Maximum gap near the Fermi level, distance to the site's neighbours and change in volume per atom for a set of point defects in crystals that contain phosphorus

Calculations with PBE+D3(BJ) in GPAW 26.7.0 gave the maximum gap near the Fermi level, distance to the site's neighbours and change in volume per atom of 10 point defects in crystals that contain phosphorus, which are collected in this table.

| crystal | crystal structure | defect | max. gap near the Fermi level (eV) | mean distance to neighbours (Å) | change in volume (%) |
|---|---|---|---|---|---|
| AlBPN | P-6m2 | 25% Ti, +1.5% biaxial strain in the (0001) plane | 0.449 | 1.897 | -5.056 |
| GeP | C2/m | Al-doped, cell of 36 atoms | 0.242 | 2.400 | 0.141 |
| AlP | wurtzite | Se-doped, cell of 36 atoms | 1.947 | 2.514 | 0.552 |
| BPS4 | I222 | 25% Ge | 1.690 | 2.218 | 0.581 |
| As4P3Cl3 | Pc | Sb-doped, cell of 40 atoms | 0.584 | 2.658 | 0.665 |
| GaP | zinc blende | 12.5% Ge | 0.513 | 2.407 | 0.849 |
| TiPI | P3m1 | Se-doped, cell of 27 atoms | 0.624 | 2.549 | 1.021 |
| Al2AsP | P-4m2 | Te-doped, cell of 32 atoms | 0.998 | 2.687 | 1.068 |
| AlPS4 | P-42c | Sn-doped, cell of 24 atoms | 1.109 | 2.593 | 2.031 |
| Cd2PCl | P3m1 | 16.7% Bi | 0.491 | 2.636 | 5.976 |

No crystal in the table had a maximum gap near the Fermi level above that of Se-doped AlP, which was 1.947 eV, or below that of Al-doped GeP, which was 0.242 eV. Sorting the crystals by distance to the site's neighbours did not bring the maximum gaps near the Fermi level into any clear order.